# Films that contain silicon: work function and density of states near the Fermi level

The table lists the work function and density of states near the Fermi level of 7 films that contain silicon, all calculated with rev-vdW-DF2 in CP2K 2026.2. The structures we use had previously been relaxed with a different method, PBEsol.

| crystal | crystal structure | film | work function (eV) | DOS within 0.2 eV of the Fermi level (states/eV per atom) |
|---|---|---|---|---|
| LiAlSi(001) | P4/nmm | 6.6 Å | 3.466 | 0.134 |
| W2MoSi6(001) | Fmmm | 6.8 Å | 4.586 | 0.683 |
| WSi2(001) | I4/mmm | 7.8 Å | 4.653 | 0.569 |
| PdSi(010) | Pnma | 6.9 Å | 4.775 | 0.377 |
| WSiC2(11-20) | R3m | 9.3 Å | 4.779 | 0.395 |
| NiSi2(111) | fluorite | 12.4 Å | 4.809 | 0.306 |
| IrSi(100) | Pnma | 11.1 Å | 5.223 | 0.612 |

We find no clear connection between the density of states near the Fermi level and the work function among these crystals.